This section reports mean nearest-neighbour distance and bulk modulus of 14 crystals that contain indium, computed with PBEsol in CP2K 2026.2. The column of mean atomic mass is included for reference and is determined by composition alone.

<table>
<tr><th>crystal</th><th>structure</th><th>mean atomic mass (u)</th><th>mean nearest-neighbour distance (Å)</th><th>bulk modulus (GPa)</th></tr>
<tr><td>Ba3InO</td><td>Pm-3m</td><td>109</td><td>2.97</td><td>35.9</td></tr>
<tr><td>In3IBr2</td><td>P-6m2</td><td>105</td><td>3.28</td><td>18.1</td></tr>
<tr><td>In4Sb2AsP</td><td>Pm</td><td>101</td><td>2.66</td><td>48.8</td></tr>
<tr><td>InBiN2</td><td>P4/mmm</td><td>88</td><td>2.47</td><td>139.3</td></tr>
<tr><td>Rb2InAgBr6</td><td>Fm-3m</td><td>87</td><td>2.94</td><td>28.4</td></tr>
<tr><td>GaInAs2</td><td>P-4m2</td><td>84</td><td>2.53</td><td>59.7</td></tr>
<tr><td>Sr3InO</td><td>Pm-3m</td><td>79</td><td>2.81</td><td>40.5</td></tr>
<tr><td>K2InAgBr6</td><td>Fm-3m</td><td>78</td><td>2.93</td><td>28.5</td></tr>
<tr><td>Li2InSbSe4</td><td>I-4m2</td><td>71</td><td>2.79</td><td>47.3</td></tr>
<tr><td>YIn3N4</td><td>Pm-3m</td><td>61</td><td>2.37</td><td>166.4</td></tr>
<tr><td>GaInN2</td><td>P4/mmm</td><td>53</td><td>2.25</td><td>188.9</td></tr>
<tr><td>Al2InAsP2</td><td>I-4m2</td><td>51</td><td>2.44</td><td>72.7</td></tr>
<tr><td>AlIn3O6</td><td>R3</td><td>47</td><td>2.01</td><td>173.4</td></tr>
<tr><td>ScInO3</td><td>P3m1</td><td>42</td><td>2.12</td><td>151.9</td></tr>
</table>

Of the crystals listed, In3IBr2 has the largest mean nearest-neighbour distance, at 3.28 Å, and AlIn3O6 the smallest, at 2.01 Å. The bulk modulus and the mean nearest-neighbour distance broadly move in opposite directions: a higher bulk modulus usually comes with a smaller mean nearest-neighbour distance. Ba3InO and Rb2InAgBr6 do not follow this tendency. Ba3InO has the higher bulk modulus (35.9 GPa against 28.4 GPa), but its mean nearest-neighbour distance (2.97 Å) is larger than that of Rb2InAgBr6 (2.94 Å).